Here are 7 crystals of space group P2_13. Their density and mean nearest-neighbour distance were calculated with optB88-vdW in VASP. Mean atomic mass comes straight from the formula, not from the calculations.

```
crystal  mean atomic mass (u)  density (g/cm³)  mean nearest-neighbour distance (Å)
FeSi                       42             6.28                               2.2798
ZrSeO                      62             6.13                               2.3115
FeGe                       64             8.27                               2.3758
MoGe                       84             8.86                               2.5145
RuGe                       87             9.70                               2.4771
PbSeO                     101             8.24                               2.4695
FePb                      132            11.37                               2.7641
```

FePb tops the table in mean nearest-neighbour distance with 2.7641 Å, while FeSi sits at the bottom with 2.2798 Å. Where the mean nearest-neighbour distance is larger, the density is mostly higher as well. Compare ZrSeO and FeSi: the mean nearest-neighbour distance of ZrSeO is larger (2.3115 Å against 2.2798 Å), while its density is lower (6.13 g/cm³ against 6.28 g/cm³).